Crystals of space group R-3 and their calculated bulk modulus, Young's modulus and formation energy

Calculations with UPET at the PET-OMat-S level supply the bulk modulus, Young's modulus and formation energy of the 16 crystals of space group R-3 assembled in the table.

| crystal | bulk modulus (GPa) | Young's modulus (GPa) | formation energy (eV/atom) |
|---|---|---|---|
| ScAlBr6 | 23.7 | 47.00 | -1.4433 |
| ZrV6N7 | 240.7 | 110.56 | -1.1240 |
| Hf3CN | 192.7 | 275.77 | -1.1067 |
| Li3SbSe3 | 23.9 | 41.55 | -0.8677 |
| Y3Ag4 | 65.4 | 57.54 | -0.3264 |
| FeNi3S8 | 110.5 | 163.62 | -0.3137 |
| VCrTe3 | 48.2 | 60.20 | -0.2610 |
| Mn3RuTe8 | 95.6 | 169.31 | -0.2154 |
| Cr2Te3 | 33.5 | 62.72 | -0.2134 |
| Ta3Ni4 | 209.6 | 142.93 | -0.2072 |
| Ta3Nb3Sb2 | 165.0 | 179.01 | -0.1744 |
| NbAl10Co | 100.8 | 138.30 | -0.1601 |
| Pd4PtRuBi6 | 90.4 | 67.32 | -0.1598 |
| MgCdC2S6 | 46.0 | 47.29 | -0.1370 |
| Al10CuW | 103.2 | 83.68 | -0.0401 |
| TiTa6 | 175.8 | 91.99 | 0.0193 |

In most of these crystals a higher bulk modulus is matched by a higher Young's modulus, although this holds as a tendency rather than a rule. One departure from the trend concerns TiTa6 and Mn3RuTe8. Although the bulk modulus of TiTa6 is higher, at 175.8 GPa compared with 95.6 GPa, its Young's modulus is lower, 91.99 GPa against 169.31 GPa.